## Calculated density and band gap for crystals that contain oxygen

With PBE in VASP 6.6.1, the density and band gap were calculated for 13 crystals that contain oxygen. The results are listed in the table. The column of mean atomic mass comes from the formula, not from the calculations. Measured band gaps are usually larger than those calculated with PBE.

```
crystal,mean atomic mass (u),density (g/cm³),band gap (eV)
Si3GeO8 (Imm2),24,4.66,3.566
LiGaO2 (P4_12_12),27,3.89,3.193
Mg4Zn3O7 (Imm2),29,4.88,2.085
YAl2InO6 (R32),35,5.68,2.227
NaLaZr2O6 (Cmmm),44,5.28,2.678
Hf4Si3GeO16 (P-43m),47,3.26,4.587
LiTaO3 (Pnma),47,7.30,2.496
LaFeO3 (cubic perovskite),49,6.97,0.000
TaGeSn2O8 (I-42m),52,7.69,0.000
BaSrRhO4 (I4mm),56,6.23,0.000
Ba4CaO5 (I4/mmm),67,5.34,2.124
RbAgO (I4/mmm),70,4.52,1.418
SnPbSO2 (Amm2),78,7.34,0.000
```

The band gap and the density tend to move in opposite directions. A larger band gap is mostly found with a lower density. LiTaO3 is an exception. Its band gap is larger than that of RbAgO (2.496 eV against 1.418 eV). Yet its density, 7.30 g/cm³, is higher than that of RbAgO, 4.52 g/cm³. At the top of the range in density stands TaGeSn2O8, with 7.69 g/cm³. At the bottom stands Hf4Si3GeO16, with 3.26 g/cm³.